For 11 films that contain phosphorus, the table gives ionisation energy, surface energy and minimum direct gap. The values come from r2SCAN+D4 calculations run in the unnamed code.

| crystal | crystal structure | film | ionisation energy (eV) | surface energy (J/m²) | minimum direct gap (eV) |
|---|---|---|---|---|---|
| BP(110) | zinc blende | 6.4 Å | 5.973 | 2.30 | 1.80 |
| AlP(10-10) | wurtzite | 13.4 Å | 5.901 | 1.03 | 2.31 |
| GaAlP2(11-20) | P3m1 | 11.7 Å | 5.800 | 1.01 | 2.09 |
| Ga2PN(11-20) | P3m1 | 3.5 Å | 5.735 | 0.51 | 2.65 |
| AlGaAsP(010) | Cm | 5.9 Å | 5.602 | 1.04 | 0.71 |
| AlGaIn2P4(010) | Cm | 10.1 Å | 5.584 | 0.93 | 1.73 |
| Cd2PCl(11-20) | R3m | 6.5 Å | 5.555 | 0.36 | 1.70 |
| In3P2N(11-20) | P3m1 | 5.9 Å | 5.201 | 0.78 | 0.98 |
| Ga5AsP3N(100) | Imm2 | 7.5 Å | 5.132 | 0.95 | 0.79 |
| In5Sb2P3(11-20) | R3m | 8.7 Å | 5.108 | 0.56 | 1.32 |
| Ba2Sr2P2O(100) | I4/mmm | 9.6 Å | 2.235 | 0.76 | 0.92 |

BP(110) and Ba2Sr2P2O(100) mark the two ends of the range in ionisation energy, with 5.973 eV and 2.235 eV. As a rule, the entries with a higher ionisation energy are also those with a larger minimum direct gap. AlGaAsP(010) and In5Sb2P3(11-20) go against this: AlGaAsP(010) has the higher ionisation energy of the two (5.602 eV against 5.108 eV), yet its minimum direct gap is smaller, 0.71 eV against 1.32 eV. The ionisation energy barely separates AlGaAsP(010) (5.602 eV) from Cd2PCl(11-20) (5.555 eV), whereas the minimum direct gap does: 0.71 eV against 1.70 eV.